Potassium vacancies: maximum shift of a host atom, defect formation energy and outward shift of the neighbours

For 12 potassium vacancies, the maximum shift of a host atom, defect formation energy and outward shift of the neighbours were calculated with PBE using VASP 6.6.1, and the results are given below.

| crystal | crystal structure | defect | max. shift of a host atom (Å) | defect formation energy (eV) | mean outward shift of neighbours (Å) |
|---|---|---|---|---|---|
| CsKBr2 | R-3m | K vacancy, cell of 27 atoms | 0.3 | 4.6 | 0.3 |
| CsK3Cl4 | Pm-3m | K vacancy, cell of 31 atoms | 0.2 | 4.8 | 0.2 |
| RbKSn2O3 | R-3m | K vacancy, cell of 27 atoms | 0.2 | 2.3 | 0.2 |
| KH3F4 | R-3c | K vacancy, cell of 31 atoms | 0.4 | 7.6 | 0.2 |
| K2Te | antifluorite | K vacancy, cell of 23 atoms | 0.1 | 2.6 | 0.1 |
| KNiF3 | cubic perovskite | K vacancy, cell of 39 atoms | 0.1 | 4.5 | 0.1 |
| KLuS2 | R-3m | K vacancy, cell of 27 atoms | 0.1 | 3.0 | 0.0 |
| KNbO3 | Amm2 | K vacancy, cell of 29 atoms | 0.1 | 4.3 | 0.0 |
| K2TaNbO6 | P4/mmm | K vacancy, cell of 29 atoms | 0.1 | 4.1 | 0.0 |
| KScTeS | R3m | K vacancy, cell of 27 atoms | 0.1 | 1.8 | 0.0 |
| KZnP | P6_3/mmc | K vacancy, −1% biaxial strain in the (0001) plane, cell of 23 atoms | 0.1 | 1.6 | 0.0 |
| KMgAs | Pmmn | K vacancy, −3% biaxial strain in the (100) plane, cell of 23 atoms | 0.2 | 1.7 | -0.1 |

The defect formation energy and the outward shift of the neighbours largely increase together: the larger the outward shift of the neighbours, the higher the defect formation energy in most cases. An exception to this tendency is the K vacancy in RbKSn2O3: its outward shift of the neighbours is larger than that of the K vacancy in KNbO3 (0.2 Å against 0.0 Å), yet its defect formation energy is lower (2.3 eV against 4.3 eV). Likewise, a larger outward shift of the neighbours is obtained for the K vacancy in CsKBr2 than for the K vacancy in KH3F4 (0.3 Å against 0.2 Å), while the defect formation energy of the K vacancy in CsKBr2, at 4.6 eV, is lower than the 7.6 eV computed for the K vacancy in KH3F4. Of all entries, the K vacancy in KH3F4 has the highest defect formation energy, at 7.6 eV, and the K vacancy in KZnP the lowest, at 1.6 eV.

The defect energies are calculated for neutral defects, with atoms exchanged with the pure elements.